## Point defects in crystals that contain silicon: maximum shift of a host atom, defect formation energy, maximum gap near the Fermi level and outward shift of the neighbours

The table lists the maximum shift of a host atom, defect formation energy, maximum gap near the Fermi level and outward shift of the neighbours of 7 point defects in crystals that contain silicon, calculated with PBEsol in GPAW.

```
crystal   crystal structure                                                       defect  max. shift of a host atom (Å)  defect formation energy (eV)  max. gap near the Fermi level (eV)  mean outward shift of neighbours (Å)
SiGe2                  C2/m  Ge-on-Si antisite (next to 2 Ge and 2 Si), cell of 36 atoms                            0.0                        −0.032                               0.265                                   0.0
SiGe3                  P3m1            Si-on-Ge antisite (site 3 of 6), cell of 32 atoms                            0.0                         0.036                               0.230                                   0.0
SiGe                   P3m1            Ge-on-Si antisite (site 1 of 4), cell of 32 atoms                            0.0                         0.069                               0.263                                   0.0
SiC                  P6_3mc                    C vacancy (site 2 of 3), cell of 47 atoms                            0.1                         3.928                               0.631                                   0.0
Si6Ge7Sn                 R3            Sn-on-Si antisite (site 1 of 2), cell of 28 atoms                            0.2                         0.215                               0.474                                   0.2
Si3N4                  P31c                    N vacancy (site 3 of 4), cell of 27 atoms                            0.2                         3.192                               1.219                                  −0.1
SiO2                     P1                    O vacancy (site 4 of 8), cell of 23 atoms                            0.4                         1.363                               4.792                                  −0.2
```

For most pairs of crystals in the table, the one with the larger maximum shift of a host atom also has the larger maximum gap near the Fermi level. Compared with the C vacancy in SiC, the Sn-on-Si antisite in Si6Ge7Sn has a larger maximum shift of a host atom (0.2 Å against 0.1 Å) and nevertheless a smaller maximum gap near the Fermi level (0.474 eV against 0.631 eV). Of the crystals in the table, the O vacancy in SiO2 has the largest maximum gap near the Fermi level (4.792 eV) and the Si-on-Ge antisite in SiGe3 the smallest maximum gap near the Fermi level (0.230 eV). A mean maximum gap near the Fermi level of 0.308 eV is found for the 4 crystals that contain germanium, and one of 2.214 eV for the rest.